We calculated the mean nearest-neighbour distance, density of states near the Fermi level and work function of 10 films with (001) faces with r2SCAN, using the unnamed plane-wave code. The results are collected in the table.

```
crystal        crystal structure                     film  mean nearest-neighbour distance (Å)  DOS within 0.2 eV of the Fermi level (states/eV per atom)  work function (eV)
Ti2MoSi6(001)               C222                   19.4 Å                               2.5412                                                      0.485                3.68
LaNiBN(001)               P4/nmm                    7.4 Å                               1.9170                                                      0.557                1.95
Co2MoB4(001)                Immm                    6.2 Å                               1.9272                                                      0.595                5.08
CoIrSiGe(001)               P2_1                    9.4 Å                               2.3383                                                      0.677                4.73
TiW(001)                  P2_1/m                   20.5 Å                               2.6650                                                      1.199                3.42
Hf3CN2(001)                 Immm                    4.8 Å                               2.2203                                                      0.470                2.82
Pd(001)                      fcc                    9.8 Å                               2.7471                                                      1.942                5.08
Sr2VO4(001)               I4/mmm                   18.8 Å                               2.1068                                                      0.313                2.00
TaW2Mo4(001)                   –  10 Å, Ta at the surface                               2.6486                                                      0.770                3.51
Ta2C(001)                  Fd-3m                    4.4 Å                               2.1592                                                      0.586                3.97
```

On the whole, the density of states near the Fermi level tended to be higher where the mean nearest-neighbour distance was larger. Comparing Ti2MoSi6(001) with Co2MoB4(001) gave an exception. Ti2MoSi6(001) had a larger mean nearest-neighbour distance, 2.5412 Å against 1.9272 Å, and still a density of states near the Fermi level that was lower, 0.485 states/eV per atom against 0.595 states/eV per atom. The trend also failed for Hf3CN2(001) and LaNiBN(001). Although Hf3CN2(001) had a larger mean nearest-neighbour distance than LaNiBN(001) (2.2203 Å vs. 1.9170 Å), the density of states near the Fermi level of Hf3CN2(001) (0.470 states/eV per atom) was lower than that of LaNiBN(001) (0.557 states/eV per atom). At the top of the range for mean nearest-neighbour distance was Pd(001) with 2.7471 Å. At the bottom was LaNiBN(001) with 1.9170 Å.